Below are the band gaps of 15 crystals of space group R3m, obtained from r2SCAN+D3(BJ) calculations in VASP. The calculations rest on structures relaxed earlier with PBE+D3(BJ). The mean atomic mass is not a calculated result but follows directly from the chemical formula.

\begin{tabular}{lrr}
\hline
crystal & band gap (eV) & mean atomic mass (u) \\
\hline
In2PCl & 1.440 & 74.0 \\
Hg2PbI6 & 1.328 & 152.2 \\
GeSiC2 & 1.305 & 31.2 \\
GaSe & 1.234 & 74.3 \\
GaInSeS & 1.186 & 73.9 \\
In8TeSe6S & 0.718 & 97.0 \\
In2NCl & 0.689 & 69.8 \\
SnPbSbP & 0.565 & 119.7 \\
BiSbSeS2 & 0.434 & 94.8 \\
GaInTe2 & 0.289 & 109.9 \\
AgAuBr2O8 & 0.000 & 49.4 \\
MgCuPCl & 0.000 & 38.6 \\
Hg2AsI & 0.000 & 150.8 \\
LiDyPCl & 0.000 & 59.0 \\
HgPI & 0.000 & 119.5 \\
\hline
\end{tabular}

Although the band gap is almost equal for the two crystals (1.328 eV for Hg2PbI6, 1.305 eV for GeSiC2), they differ clearly in mean atomic mass (152.2 u against 31.2 u). Across the table, the mean atomic mass varies without evident dependence on the band gap. Some of the crystals considered exist only on paper, and calculations of this kind cannot show whether all of them can be made.